**Comparing density, density of states near the Fermi level and mean nearest-neighbour distance in crystals that contain tantalum**

Here we have 9 crystals that contain tantalum, and for each one the table lists the density, density of states near the Fermi level and mean nearest-neighbour distance, all calculated with LDA in SIESTA 5.4.2.

```
crystal     structure  density (g/cm³)  DOS within 0.2 eV of the Fermi level (states/eV per atom)  mean nearest-neighbour distance (Å)
TaGe             R-3m             11.3                                                      0.690                               2.6740
TaAlCoCu         Pmm2             10.6                                                      0.629                               2.4102
Ta4Ge3           C2/m             13.1                                                      0.624                               2.5716
Zr2TiTaSi4       Pmm2              6.7                                                      0.448                               2.5966
TaMoSe4         P-6m2              8.2                                                      0.445                               2.5508
TiTaV2Ge2        P4mm              9.1                                                      0.443                               2.5442
TaSiC2            R3m              8.1                                                      0.377                               1.9469
TiTaNbSi6          P2              6.5                                                      0.246                               2.5419
TiTa2Si6         C222              7.7                                                      0.229                               2.5395
```

If we look down the density column, Ta4Ge3 has the highest density, 13.1 g/cm³, while TiTaNbSi6 has the lowest density, 6.5 g/cm³. Broadly, crystals with a higher density of states near the Fermi level also have a higher density, though not every pair follows this.

Not every pair fits. With 0.448 states/eV per atom, Zr2TiTaSi4 has a higher density of states near the Fermi level than TiTaV2Ge2 (0.443 states/eV per atom), and still its density of 6.7 g/cm³ is lower than that of TiTaV2Ge2, 9.1 g/cm³. Split the table into the 4 crystals that contain silicon and the others, and the mean density is 7.2 g/cm³ for the first group and 10.5 g/cm³ for the second.